## Table of work function and mean nearest-neighbour distance for films with (100) faces

Below are calculated values of work function and mean nearest-neighbour distance for 11 films with (100) faces. The calculations used LDA in the unnamed plane-wave code.

| crystal | crystal structure | film | work function (eV) | mean nearest-neighbour distance (Å) |
|---|---|---|---|---|
| TiAg(100) | P4/nmm | 7.1 Å | 3.962 | 2.6963 |
| TiW(100) | Cmmm | 6.3 Å | 4.065 | 2.5913 |
| LaPd2As2(100) | I4/mmm | 8.5 Å | 4.152 | 2.5791 |
| Ti5WC6(100) | C2/m | 6.4 Å | 4.343 | 2.0936 |
| ThPd2Si2(100) | I4/mmm | 8.4 Å | 4.345 | 2.5164 |
| Bi2SeO2(100) | I4/mmm | 5.8 Å | 4.406 | 2.3692 |
| GaIn3Te4(100) | I-42m | 16.4 Å | 4.733 | 2.8324 |
| CoGe(100) | C2/m | 11.3 Å | 4.795 | 2.3178 |
| Ni2SiGe(100) | P2_1 | 4.5 Å | 4.845 | 2.3000 |
| Te(100) | Cmmm | 11.3 Å | 4.869 | 3.0575 |
| NiGe(100) | – | 8 Å, Ge at the surface | 4.882 | 2.3219 |

Knowing the mean nearest-neighbour distance of a crystal in this table says little about its work function. The mean nearest-neighbour distance is largest for Te(100), with 3.0575 Å. It is smallest for Ti5WC6(100), with 2.0936 Å.